In this example, 17 crystals of space group Cmm2 are compared. Their mean nearest-neighbour distance, density and maximum zone-centre phonon frequency without LO shift were calculated with PET-MAD-S 1.6, using UPET.

\begin{tabular}{lrrr}
\hline
crystal & mean nearest-neighbour distance (Å) & density (g/cm³) & max. phonon at Γ, no LO shift (cm⁻¹) \\
\hline
AlGa3P2N2 & 2.075 & 4.4 & 559.02 \\
Mg5Cd3S8 & 2.468 & 3.1 & 385.52 \\
NaYCu5Ir5 & 2.539 & 12.3 & 317.96 \\
HfSi3Ge2C2 & 2.055 & 5.6 & 745.13 \\
HfGe2SnO8 & 1.922 & 7.3 & 826.55 \\
Zn3Cd3Se2C2 & 2.253 & 6.4 & 673.09 \\
AlGa3Sb2N2 & 2.133 & 5.7 & 678.65 \\
Hf3Ge2PbC2 & 2.277 & 8.8 & 766.13 \\
Ga3In5N8 & 2.047 & 6.7 & 645.56 \\
SiGe2SnO8 & 1.846 & 6.1 & 861.85 \\
In5B3N8 & 1.853 & 6.6 & 894.92 \\
TiGe2SnO8 & 1.907 & 5.9 & 811.57 \\
TaCu3As2I2 & 2.461 & 6.3 & 281.78 \\
Nb2WMo & 2.741 & 11.4 & 204.68 \\
Ta2MoO8 & 1.865 & 6.4 & 899.82 \\
Nb2GeSnO8 & 1.978 & 5.7 & 817.51 \\
W2Se3O3 & 2.022 & 4.9 & 1001.33 \\
\hline
\end{tabular}

As a rule, crystals with a larger mean nearest-neighbour distance are seen to have a lower maximum zone-centre phonon frequency without LO shift, although there are exceptions. Not all crystals follow the trend, as Hf3Ge2PbC2 and Ga3In5N8 show. The mean nearest-neighbour distance is larger for Hf3Ge2PbC2 (2.277 Å versus 2.047 Å), but the maximum zone-centre phonon frequency without LO shift of Hf3Ge2PbC2, 766.13 cm⁻¹, is higher than that of Ga3In5N8, 645.56 cm⁻¹. The mean nearest-neighbour distance of Ga3In5N8 (2.047 Å) is close to that of W2Se3O3 (2.022 Å). Their maximum zone-centre phonon frequency without LO shift, however, differs clearly, with 645.56 cm⁻¹ for Ga3In5N8 against 1001.33 cm⁻¹ for W2Se3O3. The table can be split into the 6 crystals that contain oxygen and the rest. The mean maximum zone-centre phonon frequency without LO shift is 869.77 cm⁻¹ for the first group and 559.31 cm⁻¹ for the second. The highest maximum zone-centre phonon frequency without LO shift in the table is found for W2Se3O3 (1001.33 cm⁻¹), and the lowest maximum zone-centre phonon frequency without LO shift for Nb2WMo (204.68 cm⁻¹).